Calculated values: maximum atomic spin moment, volume per atom and band gap on the k-point mesh of crystals of space group P4mm that contain oxygen

Calculation setup: PBE+U, code VASP 6.6.1. The table gives maximum atomic spin moment, volume per atom and band gap on the k-point mesh for 10 crystals of space group P4mm that contain oxygen. Zero stands for any gap under 0.1 eV.

| crystal | max. spin moment of an atom (μB) | volume per atom (Å³) | gap on the k-point mesh (eV) |
|---|---|---|---|
| La3GdBr4O4 | 6.8 | 24.2 | 3.96 |
| La3YMn2O8 | 4.5 | 14.7 | 1.13 |
| KV2BiO6 | 1.0 | 14.4 | 2.00 |
| NaV2SbO6 | 1.1 | 13.8 | 2.21 |
| NaTi2CoO6 | 1.8 | 13.6 | 1.57 |
| NaTi2FeO6 | 4.2 | 13.3 | 1.82 |
| SrCa3Mn2O8 | 3.0 | 12.2 | 0.82 |
| Ba2Sr3Cr5O15 | 2.4 | 12.1 | 0.00 |
| NaMn2SbO6 | 3.2 | 11.8 | 0.00 |
| LiMn2SbO6 | 3.2 | 11.7 | 0.00 |

Band gap on the k-point mesh tends to follow volume per atom: the entries with a larger volume per atom mostly show a larger band gap on the k-point mesh. The tendency breaks for La3YMn2O8 and NaV2SbO6. Although the volume per atom of La3YMn2O8 (14.7 Å³) is larger than that of NaV2SbO6 (13.8 Å³), the band gap on the k-point mesh of La3YMn2O8 (1.13 eV) is smaller than that of NaV2SbO6 (2.21 eV). Of all entries, La3GdBr4O4 has the largest volume per atom, at 24.2 Å³. LiMn2SbO6 has the smallest, at 11.7 Å³.